Calculated formation energy and volume per atom of crystals of two elements

The table below gives the formation energy and volume per atom of 8 crystals of two elements. I calculated all values with rev-vdW-DF2 in VASP.

```
crystal           formation energy (eV/atom)  volume per atom (Å³)
AuI3 (P2_1/c)                        -0.3367                 37.83
PdTe2 (Pbca)                         -0.2931                 24.49
FeCl3 (P6_3/mcm)                     -0.8238                 20.98
Mo3Ge (Pm-3n)                        -0.1532                 15.08
AgF2 (Pbca)                          -1.2042                 14.04
MnS2 (Pa-3)                          -0.6664                 13.84
AlRu5 (P-6m2)                        -0.1102                 13.59
FeB (I4_1/amd)                       -0.3984                  7.93
```

The volume per atom is largest for AuI3 and smallest for FeB, with values of 37.83 Å³ and 7.93 Å³. I find no clear connection between the formation energy and the volume per atom of these crystals.